# Computed distance to the site's neighbours, maximum gap near the Fermi level and change in volume per atom across point defects in crystals that contain mercury

For 8 point defects in crystals that contain mercury, the distance to the site's neighbours, maximum gap near the Fermi level and change in volume per atom were calculated with PBE using VASP 6.6.1, and the table gives the results.

| crystal | crystal structure | defect | mean distance to neighbours (Å) | max. gap near the Fermi level (eV) | change in volume (%) |
|---|---|---|---|---|---|
| Cd4HgTe5 | R3m | Mg-doped, cell of 30 atoms | 2.824 | 0.2 | -0.3 |
| CdHgTeS | Pmm2 | Sb-doped, cell of 32 atoms | 2.836 | 0.3 | 1.2 |
| MgHgSe2 | P-4m2 | S-doped, cell of 32 atoms | 2.554 | 0.6 | -0.9 |
| ZnHgS2 | Cm | Cd-doped, cell of 36 atoms | 2.587 | 0.6 | -0.2 |
| Hg3SeSBr2 | C2 | 16.7% Al | 2.300 | 0.9 | 18.7 |
| CsHgF3 | cubic perovskite | La-doped, cell of 35 atoms | 2.314 | 1.0 | 4.0 |
| Na2HgO2 | I4/mmm | Li-doped, cell of 25 atoms | 2.327 | 1.7 | -2.3 |
| HgWTeO6 | P-42_1m | V-doped, cell of 36 atoms | 1.835 | 1.8 | 4.3 |

Crystals with a larger maximum gap near the Fermi level mostly have a smaller distance to the site's neighbours. The tendency fails for Li-doped Na2HgO2 and Hg3SeSBr2 with 16.7% Al. Although Li-doped Na2HgO2 has the larger maximum gap near the Fermi level, 1.7 eV against 0.9 eV, its distance to the site's neighbours of 2.327 Å is larger than the 2.300 Å of Hg3SeSBr2 with 16.7% Al.